# Gap between filled and empty levels and maximum atomic spin moment of point defects in crystals that contain hafnium

All values in this table were calculated with PBE0, using VASP 6.6.1. It covers the gap between filled and empty levels and maximum atomic spin moment of 7 point defects in crystals that contain hafnium. The structures were not relaxed in these runs. They had been relaxed earlier with r2SCAN.

```
crystal	crystal structure	defect	gap between filled and empty levels (eV)	max. spin moment of an atom (μB)
ZrHfTiGeO8	I-4	Cu interstitial, cell of 25 atoms	2.569	0.9
HfSnO4	Pmma	6.25% N	3.594	0.6
Zr2HfTiO8	C222	12.5% N	2.884	0.5
Hf3SiO8	Immm	Sb-doped, cell of 48 atoms	1.512	0.3
HfTiO4	C2/m	16.7% Bi	1.861	0.2
HfSiC2	P3m1	As-doped, cell of 32 atoms	1.069	0.1
ZrHfGe2O8	I-4	12.5% Ga	0.000	0.1
```

- Averaged over the 3 crystals that contain titanium, the maximum atomic spin moment was 0.5 μB. For the rest it was 0.3 μB.
- A larger gap between filled and empty levels mostly went together with a larger maximum atomic spin moment.
- HfSnO4 with 6.25% N and the Cu interstitial in ZrHfTiGeO8 went against this trend. HfSnO4 with 6.25% N had the larger gap between filled and empty levels of the two (3.594 eV against 2.569 eV), yet its maximum atomic spin moment was smaller: 0.6 μB against 0.9 μB.